This table covers 9 films that contain gallium. For each one it gives the surface energy and band gap. We calculated these with HSE06, using the unnamed plane-wave code.

| crystal | crystal structure | film | surface energy (J/m²) | band gap (eV) |
|---|---|---|---|---|
| SrAlGaSe4(101) | P4/nbm | 12.0 Å | 0.56 | 2.86 |
| GaBiO3(001) | Pcca | 19.8 Å | 1.37 | 3.05 |
| GaAlAs2(110) | I-42d | 14.0 Å | 0.76 | 1.44 |
| Al2Ga3SbP4(11-20) | R3m | 3.9 Å | 0.57 | 2.53 |
| RbGaSbH(11-20) | P3m1 | 8.7 Å | 0.36 | 2.03 |
| GaBiTeO6(11-20) | P312 | 5.2 Å | 1.00 | 3.81 |
| ZnGaAgSe3(010) | Cm | 8.0 Å | 0.26 | 2.49 |
| GaAg2BS4(100) | I-4 | 8.2 Å | 0.59 | 2.68 |
| Zn2GaNO2(100) | Cmc2_1 | 4.8 Å | 0.88 | 3.01 |

In most cases, a larger band gap goes with a higher surface energy. There may be exceptions. The trend does not hold for SrAlGaSe4(101) and GaAlAs2(110). SrAlGaSe4(101) has a band gap of 2.86 eV and GaAlAs2(110) one of 1.44 eV. Still, the surface energy of SrAlGaSe4(101) is lower: 0.56 J/m² against 0.76 J/m². 3 crystals in the table contain oxygen. Their mean surface energy is 1.08 J/m². The other crystals have a mean surface energy of 0.52 J/m².